For this table I ran VASP with PBEsol on 13 crystals that contain nickel and took their formation energy and density of states near the Fermi level from the output.

| crystal | structure | formation energy (eV/atom) | DOS within 0.2 eV of the Fermi level (states/eV per atom) |
|---|---|---|---|
| Al4CoNiPt2 | Pm | -0.778 | 0.3 |
| LaNiBP | P4/nmm | -0.749 | 0.3 |
| Al3Ni2Cu | P4mm | -0.432 | 0.4 |
| MgNi2Sb | Heusler | -0.268 | 0.4 |
| Al3InNi2 | Fmm2 | -0.350 | 0.4 |
| Ti2NiPdSi4 | Pm | -0.515 | 0.5 |
| NiCu6Pt | P4/mmm | -0.055 | 0.5 |
| Ni3PtGe4 | P4/mmm | -0.122 | 0.5 |
| CoNi3Sn4 | P2/m | -0.257 | 0.6 |
| HfFeCoNi | Pmm2 | -0.161 | 0.9 |
| TaGaNi3Cu3 | Pmmm | -0.081 | 1.0 |
| NiRu2 | P6_3/mmc | 0.092 | 1.1 |
| Co3NiRu | R3m | 0.122 | 1.3 |

I see a general trend: a higher density of states near the Fermi level usually comes with a higher formation energy. Ti2NiPdSi4 and MgNi2Sb don't fit the trend. Although Ti2NiPdSi4 has the higher density of states near the Fermi level (0.5 states/eV per atom versus 0.4 states/eV per atom), its formation energy is lower: -0.515 eV/atom against -0.268 eV/atom. The 3 crystals that contain aluminium have a mean density of states near the Fermi level of 0.4 states/eV per atom. For the others it is 0.7 states/eV per atom.

Keep in mind that a calculation like this does not show whether each crystal can be made, and a few exist only on paper.